Crystals that contain indium: volume per atom, density and formation energy

The table lists the volume per atom, density and formation energy of 12 crystals that contain indium, calculated with optB88-vdW in SIESTA. The mean atomic mass follows directly from the formula and was not calculated.

```
crystal	structure	volume per atom (Å³)	mean atomic mass (u)	density (g/cm³)	formation energy (eV/atom)
Na5In3O4	I4/mmm	17.4	44	4.16	-1.17
In2AsP	P3m1	28.4	84	4.90	-0.22
Sc2GaInO6	R3	11.8	37	5.22	-2.98
GaInTeSe	R3m	31.1	98	5.22	-0.41
In2TeSe	Cm	34.0	109	5.32	-0.43
InSb	zinc blende	36.8	118	5.33	-0.10
In5Sb4As	R3m	35.2	114	5.35	-0.11
GaInTeSe2	Cm	27.3	94	5.72	-0.39
AlGaIn2O6	Cm	12.2	42	5.75	-2.19
InCu3O2	Pmma	16.0	56	5.83	-0.50
La3GaIn4	I4/mcm	29.0	118	6.76	-0.55
In4Ni3Sn	P4mm	19.0	94	8.22	0.02
```

In4Ni3Sn has the highest formation energy in the table, 0.02 eV/atom, and Sc2GaInO6 the lowest, -2.98 eV/atom. Formation energy and volume per atom mostly rise together: a higher formation energy usually means a larger volume per atom. In4Ni3Sn and In2TeSe go against this. In4Ni3Sn has the higher formation energy (0.02 eV/atom against -0.43 eV/atom), yet its volume per atom is smaller: 19.0 Å³ against 34.0 Å³. Average formation energy of the 4 crystals that contain oxygen: -1.71 eV/atom. Of the others: -0.27 eV/atom.